### Calculated density of states near the Fermi level, mean nearest-neighbour distance, Fermi velocity and formation energy of crystals that contain gallium

This data set lists the density of states near the Fermi level, mean nearest-neighbour distance, Fermi velocity and formation energy of 6 crystals that contain gallium, all calculated with PBEsol in VASP 6.6.1.

<table>
<tr><th>crystal</th><th>DOS within 0.2 eV of the Fermi level (states/eV per atom)</th><th>mean nearest-neighbour distance (Å)</th><th>mean Fermi velocity (×10⁵ m/s)</th><th>formation energy (eV/atom)</th></tr>
<tr><td>ThGa (CsCl type)</td><td>1.27</td><td>3.161</td><td>4.42</td><td>-0.372</td></tr>
<tr><td>MgZnGa (I-4m2)</td><td>0.46</td><td>2.624</td><td>11.19</td><td>0.191</td></tr>
<tr><td>GdGa (CsCl type)</td><td>0.57</td><td>3.075</td><td>4.12</td><td>-0.619</td></tr>
<tr><td>GaHg3 (I4/mmm)</td><td>0.31</td><td>3.014</td><td>11.83</td><td>0.037</td></tr>
<tr><td>Ga2RhRu (P4/mmm)</td><td>0.35</td><td>2.588</td><td>6.01</td><td>-0.545</td></tr>
<tr><td>MnGa2Ir (P4/mmm)</td><td>0.38</td><td>2.593</td><td>5.55</td><td>-0.253</td></tr>
</table>

Of all entries, ThGa has the largest mean nearest-neighbour distance, at 3.161 Å, while Ga2RhRu has the smallest mean nearest-neighbour distance, at 2.588 Å. Across the table, crystals with a larger mean nearest-neighbour distance tend to have a higher density of states near the Fermi level as well, although the trend is not strict. Set against MnGa2Ir, GaHg3 breaks the pattern: with 3.014 Å its mean nearest-neighbour distance is larger than the 2.593 Å of MnGa2Ir, but with 0.31 states/eV per atom its density of states near the Fermi level is lower than the 0.38 states/eV per atom of MnGa2Ir.